**Calculated density, mean nearest-neighbour distance and formation energy for crystals that contain zirconium**

Calculations with MACE-MPA-0+D3(BJ) in MACE give the density, mean nearest-neighbour distance and formation energy of 14 crystals that contain zirconium. The table collects the results. The column for mean atomic mass is taken from the formula alone, not from the calculations.

```
crystal         structure  density (g/cm³)  mean nearest-neighbour distance (Å)  formation energy (eV/atom)  mean atomic mass (u)
ZrHfO4             P2_1/m            8.166                               2.0675                     -3.6615                 55.62
Zr3HfO8             I-42m            7.025                               2.0734                     -3.6092                 48.35
Ba4ZrHf3O12         Im-3m            7.690                               2.2647                     -3.5829                 68.40
BaSrZr2O6            Pmm2            5.617                               2.2375                     -3.4511                 50.34
ZrTiO4             I4_1/a            5.111                               1.9054                     -3.3923                 33.85
Sr2ZrTiO6          P4/mmm            5.142                               2.1546                     -3.3921                 41.03
NaLaZr2O6              Cm            5.106                               2.1354                     -3.3217                 44.03
KYZr2O6              Amm2            4.679                               2.1537                     -3.2920                 40.64
MgZrTiO5             Amm2            3.990                               1.9691                     -3.2508                 30.42
Ba2Zr3HfSn2O12         Cm            6.414                               2.1726                     -3.0747                 57.81
La2ZrZnO6           Fm-3m            6.601                               2.1833                     -3.0153                 53.04
ZrTi2GeO8              Cm            4.417                               1.9275                     -2.9121                 32.30
Mg4ZrSnO8            P2/m            4.491                               2.0430                     -2.7950                 31.08
Zr3Si3N8               R3            4.821                               1.8070                     -1.1703                 33.57
```

The mean nearest-neighbour distance spans a range from 1.8070 Å for Zr3Si3N8 to 2.2647 Å for Ba4ZrHf3O12. The mean nearest-neighbour distance and the mean atomic mass tend to rise together. Where the mean nearest-neighbour distance is larger, the mean atomic mass is mostly higher too. Sr2ZrTiO6 is an exception. Its mean nearest-neighbour distance is larger than that of ZrHfO4 (2.1546 Å against 2.0675 Å). Yet its mean atomic mass, 41.03 u, is lower than that of ZrHfO4, 55.62 u. MgZrTiO5 and Zr3Si3N8 also run against the tendency. With 1.9691 Å, the mean nearest-neighbour distance of MgZrTiO5 is larger than the 1.8070 Å of Zr3Si3N8. The mean atomic mass of MgZrTiO5, at 30.42 u, is lower than that of Zr3Si3N8, at 33.57 u. A similar mean nearest-neighbour distance does not imply a similar mean atomic mass. For Sr2ZrTiO6 the values are 2.1546 Å and 41.03 u. For Ba2Zr3HfSn2O12 they are 2.1726 Å and 57.81 u.